## Computed surface energy and mean nearest-neighbour distance across films that contain boron

None of the values below were measured. The surface energy and mean nearest-neighbour distance of these 11 films that contain boron were calculated with PET-OMAD-S in UPET.

| crystal | crystal structure | film | surface energy (J/m²) | mean nearest-neighbour distance (Å) |
|---|---|---|---|---|
| AlB3N4(11-20) | P3m1 | 5.4 Å | 0.53 | 1.4674 |
| BN(110) | zinc blende | 14.0 Å | 3.05 | 1.5323 |
| TiB2(11-20) | P6/mmm | 6.0 Å | 4.06 | 1.9083 |
| NiB(001) | Cmcm | 10.4 Å | 2.65 | 1.9278 |
| CuBS2(110) | I-42d | 5.3 Å | 0.41 | 1.9429 |
| B3SbP2(11-20) | P3m1 | 6.8 Å | 1.42 | 1.9616 |
| InB2P3(100) | Imm2 | 3.4 Å | 0.87 | 1.9817 |
| TiBeB(11-20) | P-6m2 | 6.6 Å | 3.41 | 1.9924 |
| Al2B3As5(11-20) | R3m | 7.2 Å | 0.73 | 2.1232 |
| CsBSe3(001) | P2_1/c | 5.9 Å | 0.23 | 2.2951 |
| HfTaB2(110) | P4/mmm | 7.0 Å | 2.12 | 2.2968 |

Looking at mean nearest-neighbour distance alone, HfTaB2(110) leads with 2.2968 Å, and AlB3N4(11-20) trails with 1.4674 Å. Set side by side, the surface energies and mean nearest-neighbour distances in the table do not follow each other in any obvious way.